Computed effective hole mass and density for crystals that contain barium

The entries in the table are the effective hole mass and density of 11 crystals that contain barium, computed with LDA in VASP 6.6.1.

```
crystal        structure  hole mass (mₑ)  density (g/cm³)
BaPbO3              Imma           1.542              8.4
BaCaPt3O8            R3m           2.622              8.2
Ba3W2O9             R-3c           3.284              7.7
BaCaHf2O6          Fm-3m           1.182              7.7
Ba2TaAlO6         P4/mmm           1.407              7.7
Ba2TiSnO6         P4/mmm           1.035              6.8
BaSrAgSbO6           I-4           1.626              6.8
BaCaHfTiO6           I-4           1.201              6.7
BaSrTiSnO6        P4/mmm           1.401              6.4
Ba2SrCaTi4O12       Imm2           1.153              5.5
Ba4I5Cl3              Pm           0.923              5.1
```

If the crystals are compared in pairs, the one with the larger effective hole mass mostly has the higher density too. Ba3W2O9 and BaPbO3 show that the rule can fail. The effective hole mass is larger for Ba3W2O9 (3.284 mₑ) than for BaPbO3 (1.542 mₑ), whereas the density is lower for Ba3W2O9 (7.7 g/cm³) than for BaPbO3 (8.4 g/cm³). The effective hole mass ranges from 0.923 mₑ for Ba4I5Cl3 to 3.284 mₑ for Ba3W2O9.